### Crystals of space group Pm: Debye temperature and volume per atom

The table lists the Debye temperature and volume per atom of 6 crystals of space group Pm. All values were calculated with PET-OMat-S in UPET.

```
crystal	elastic Debye temperature (K)	volume per atom (Å³)
TaNbN2	578.05	11.687
Fe3Ni5PdPt3	363.77	12.828
Co2Ni2SiGe3	387.69	13.062
Zr2NbNiSi4	445.36	15.860
AlGaInTe2S2	155.62	28.227
Al2GaInSb3As	253.78	29.993
```

The Debye temperature of TaNbN2 is the highest in this set, at 578.05 K. At the other end, AlGaInTe2S2 has a Debye temperature of 155.62 K. Crystals with a higher Debye temperature tend to have a smaller volume per atom. The trend is not strict. Zr2NbNiSi4 and Fe3Ni5PdPt3 run against this trend. Zr2NbNiSi4 has the higher Debye temperature (445.36 K against 363.77 K). Yet its volume per atom is larger, at 15.860 Å³ against 12.828 Å³.